Here we turn to 14 crystals that contain sulfur, whose mean nearest-neighbour distance, band gap and density of states near the Fermi level were calculated with optB86b-vdW. All calculations were made in VASP 6.6.1, and the table below sets out the results.

```
crystal            mean nearest-neighbour distance (Å)  band gap (eV)  DOS within 0.2 eV of the Fermi level (states/eV per atom)
NbTeS (P-6m2)                                   2.6495          0.000                                                      1.207
TaTeS (P-6m2)                                   2.6506          0.000                                                      1.163
TiTeS (P-6m2)                                   2.6214          0.000                                                      0.740
Sn2Se3S (P3m1)                                  2.7719          0.000                                                      0.436
ScSb2S4I (P4/mmm)                               2.7032          0.000                                                      0.214
Zr2SN (P4/mmm)                                  2.4583          0.000                                                      0.538
KVCu3S4 (P-43m)                                 2.3321          0.000                                                      0.470
Cu2ZnSnS4 (P-42m)                               2.3249          0.000                                                      0.090
InS (NiAs type)                                 2.8351          0.000                                                      0.344
NbFeSe2S2 (P-6m2)                               2.4404          0.000                                                      0.695
NiS (R3m)                                       2.2367          0.000                                                      0.507
Cd4TeSeS2 (P4mm)                                2.6682          0.000                                                      0.124
KMnCu3S4 (P-43m)                                2.3163          0.000                                                      0.602
NbSeS (P-3m1)                                   2.5176          0.000                                                      0.908
```

The mean nearest-neighbour distance spans a range from 2.2367 Å for NiS up to 2.8351 Å for InS. For the crystals at hand, the mean nearest-neighbour distance does not follow the density of states near the Fermi level in any recognisable way.

A word of caution is in order: the calculations do not establish that each of these crystals can be made, and some of them exist only on paper.